Crystals of three elements: minimum direct gaps

The values in the table are computed ones: the minimum direct gaps of 17 crystals of three elements, from PBE+SOC runs in VASP 6.6.1. Before these calculations, the structures had already been relaxed with PBEsol. Unlike the other columns, the mean atomic mass needs no calculation. It follows from the formula.

| crystal | minimum direct gap (eV) | mean atomic mass (u) |
|---|---|---|
| ScBN2 (Pmn2_1) | 0.8 | 20.95 |
| Si2SnO6 (C2) | 3.6 | 30.10 |
| Ti2SnO6 (C2) | 3.7 | 34.49 |
| LiRhO2 (R-3m) | 1.5 | 35.46 |
| InBN2 (Pmn2_1) | 1.1 | 38.41 |
| TiTeO4 (Cmmm) | 0.9 | 39.91 |
| YGaN2 (P-4m2) | 1.8 | 46.66 |
| ZrTeO4 (Cmmm) | 1.7 | 47.14 |
| GaInN2 (R3m) | 0.2 | 53.14 |
| GaInN2 (P-4m2) | 0.3 | 53.14 |
| SiSn3C4 (P-43m) | 1.8 | 54.03 |
| BaSnO3 (cubic perovskite) | 1.3 | 60.81 |
| Hf2SnO6 (C2) | 3.7 | 63.52 |
| Sr4SeS3 (Pm-3m) | 2.3 | 65.70 |
| Al4Sb3As (R3m) | 0.3 | 68.52 |
| MgZnTe2 (P-4m2) | 1.4 | 86.22 |
| ZnCdTe2 (P-4m2) | 0.7 | 108.25 |

- We looked for a trend between the mean atomic mass and the minimum direct gap here and found none worth stating.
- With nearly equal mean atomic mass (53.14 u and 54.03 u), GaInN2 (R3m) and SiSn3C4 still end up with quite different values of the minimum direct gap, 0.2 eV and 1.8 eV.
- The 5 crystals that contain tin have a mean minimum direct gap of 2.8 eV, the others one of 1.1 eV.